Results for films with (100) faces: surface energy, work function and mean nearest-neighbour distance

For 14 films with (100) faces we compute the surface energy, work function and mean nearest-neighbour distance with PBEsol in VASP. The table gives the values.

| crystal | crystal structure | film | surface energy (J/m²) | work function (eV) | mean nearest-neighbour distance (Å) |
|---|---|---|---|---|---|
| NiIrGe2(100) | Pmn2_1 | 7.2 Å | 1.854 | 4.75 | 2.3730 |
| TaNbN2(100) | Imm2 | 7.2 Å | 3.603 | 4.81 | 2.0969 |
| InSb(100) | Imm2 | 14.0 Å | 0.447 | 4.11 | 2.9935 |
| Cu2As(100) | P4/nmm | 3.8 Å | 0.894 | 4.98 | 2.4270 |
| Au2SnTe3(100) | Imm2 | 6.8 Å | 0.265 | 4.74 | 2.6864 |
| InCo2Sb(100) | P2_1 | 4.9 Å | 0.851 | 4.37 | 2.4622 |
| Co2Pd(100) | Immm | 5.2 Å | 2.322 | 4.54 | 2.3824 |
| Ti2V2CN(100) | C2/m | 10.2 Å | 2.708 | 3.57 | 1.9868 |
| WMo5(100) | P2/m | 5.4 Å | 3.448 | 4.07 | 2.5159 |
| Al6In(100) | C2/m | 4.7 Å | 0.932 | 4.13 | 2.7719 |
| HfNiGe2(100) | Pmn2_1 | 5.8 Å | 1.455 | 4.38 | 2.5052 |
| GdFe2Ge2(100) | I4/mmm | 4.0 Å | 1.729 | 4.21 | 2.4319 |
| InNi2Sb(100) | Pmn2_1 | 5.7 Å | 1.291 | 4.60 | 2.5283 |
| LaCu2Ge2(100) | I4/mmm | 4.2 Å | 1.410 | 3.96 | 2.5240 |

The mean nearest-neighbour distance and the surface energy tend to run in opposite directions: where the mean nearest-neighbour distance is larger, the surface energy is usually lower. WMo5(100) departs from this tendency. Its mean nearest-neighbour distance is larger than that of Cu2As(100) (2.5159 Å against 2.4270 Å), but its surface energy is higher (3.448 J/m² against 0.894 J/m²). Close values of the mean nearest-neighbour distance (2.5159 Å for WMo5(100), 2.5283 Å for InNi2Sb(100)) do not bring close values of the surface energy, which are 3.448 J/m² and 1.291 J/m². InSb(100) gives the largest mean nearest-neighbour distance, 2.9935 Å. At the other end, Ti2V2CN(100) gives 1.9868 Å.